Listed below are the outward shift of the neighbours and maximum shift of a host atom of 18 molybdenum vacancies in crystals that contain nitrogen, as obtained from calculations at the PET-MAD-S 1.6 level with UPET.

```
crystal    crystal structure                                      defect  mean outward shift of neighbours (Å)  max. shift of a host atom (Å)
TaMo7N8                 P3m1  Mo vacancy (site 3 of 3), cell of 31 atoms                                   0.0                          0.172
WMo3N4                 P-6m2  Mo vacancy (site 1 of 2), cell of 31 atoms                                   0.0                          0.155
Ti2NbMoN4              P-3m1                Mo vacancy, cell of 31 atoms                                   0.0                          0.155
WMo7N8                  Pmm2  Mo vacancy (site 1 of 5), cell of 31 atoms                                   0.0                          0.166
TaW2Mo2N5              P-6m2                Mo vacancy, cell of 39 atoms                                   0.0                          0.127
WMoN2                  P-6m2                Mo vacancy, cell of 31 atoms                                   0.0                          0.105
W3Mo5N8                   Pm  Mo vacancy (site 4 of 5), cell of 31 atoms                                   0.1                          0.221
TiMoN2                 P-3m1                Mo vacancy, cell of 35 atoms                                   0.1                          0.347
W3Mo2N5                   Cm  Mo vacancy (site 1 of 2), cell of 29 atoms                                   0.1                          0.109
W2MoN3                   R32                Mo vacancy, cell of 23 atoms                                   0.1                          0.072
NbMoN2                  P3m1  Mo vacancy (site 1 of 2), cell of 31 atoms                                   0.1                          0.159
RuMoN2              P6_3/mmc                Mo vacancy, cell of 31 atoms                                   0.1                          0.443
MoN                  WC type                Mo vacancy, cell of 35 atoms                                   0.1                          0.109
Hf2NbMoN4              P-6m2                Mo vacancy, cell of 31 atoms                                   0.1                          0.086
NbMoCN                  P3m1                Mo vacancy, cell of 35 atoms                                   0.1                          0.112
NbMo2CN2                P3m1  Mo vacancy (next to 6 N), cell of 23 atoms                                   0.1                          0.104
HfMoN2                 P-6m2                Mo vacancy, cell of 35 atoms                                   0.1                          0.128
Ta2Mo2CN3               P3m1  Mo vacancy (site 1 of 2), cell of 31 atoms                                   0.1                          0.216
```

The Mo vacancy in RuMoN2 shows the largest maximum shift of a host atom in the set, 0.443 Å, while the smallest maximum shift of a host atom, 0.072 Å, is found for the Mo vacancy in W2MoN3. Taken across the table, outward shift of the neighbours and maximum shift of a host atom vary without any evident pattern between them.